### Crystals that contain cobalt: calculated mean nearest-neighbour distance and density

Calculations with MACE-MPA-0 in MACE 0.3.16 were carried out for 9 crystals that contain cobalt, and the resulting mean nearest-neighbour distance and density are collected below. Unlike the other values, the mean atomic mass was not calculated but taken from the formula.

| crystal | mean nearest-neighbour distance (Å) | density (g/cm³) | mean atomic mass (u) |
|---|---|---|---|
| CoNi7Si4 (P-3m1) | 2.331 | 7.39 | 49 |
| TiVMnCo (P4mm) | 2.508 | 7.06 | 53 |
| FeCo3 (Cu3Au type) | 2.519 | 8.54 | 58 |
| CoNi2PtRu4 (P4/mmm) | 2.600 | 12.33 | 97 |
| MgCo7O8 (P3m1) | 2.000 | 4.72 | 35 |
| ZrCo6SiGe5 (P6mm) | 2.434 | 8.13 | 64 |
| MnFeCo3Pd3 (P4mm) | 2.553 | 9.43 | 76 |
| CoNi3Si3Ge (Pm) | 2.295 | 6.60 | 49 |
| TaCo4W (F-43m) | 2.487 | 13.45 | 100 |

The mean nearest-neighbour distance and the density tend to rise together, with a larger mean nearest-neighbour distance usually accompanied by a higher density. One departure from this is found for TiVMnCo compared with ZrCo6SiGe5. The mean nearest-neighbour distance is larger for TiVMnCo (2.508 Å against 2.434 Å), but the density is lower (7.06 g/cm³ against 8.13 g/cm³). Calculations of this kind do not show whether all of these crystals can be made, and some of them exist only on paper.